## Sheets that contain bismuth: mean nearest-neighbour distance, layer spacing and minimum direct gap

We run SIESTA 5.4.2 with PBEsol+D3(BJ) on 8 sheets that contain bismuth and report their calculated mean nearest-neighbour distance, layer spacing and minimum direct gap in the table.

| crystal | form | mean nearest-neighbour distance (Å) | layer spacing (Å) | minimum direct gap (eV) |
|---|---|---|---|---|
| Bi2Te3 | 3 layers | 3.08 | 9.955 | 0.5 |
| BiSbTe3 | 3 layers | 3.05 | 9.900 | 0.4 |
| Bi3SbTe6 | 2 layers | 3.05 | 9.959 | 0.6 |
| BiSbTe2Se | 3 layers | 2.97 | 9.633 | 0.3 |
| Bi2Se3 | 2 layers | 2.89 | 9.303 | 0.6 |
| BiSbSe3 | 3 layers | 2.86 | 9.275 | 0.3 |
| Bi2S3 | turned 180°, S over Bi | 2.77 | 8.972 | 0.7 |
| LiBiBr2Cl2 | 5 layers | 2.65 | 4.855 | 2.8 |

A larger mean nearest-neighbour distance tends to go with a larger layer spacing in this set. Bi2Te3 and Bi3SbTe6 run against this tendency: Bi2Te3 has the larger mean nearest-neighbour distance of the two (3.08 Å against 3.05 Å), yet its layer spacing, 9.955 Å, is smaller than that of Bi3SbTe6, 9.959 Å. The table places Bi2Te3 at the top in mean nearest-neighbour distance, with 3.08 Å, and LiBiBr2Cl2 at the bottom, with 2.65 Å.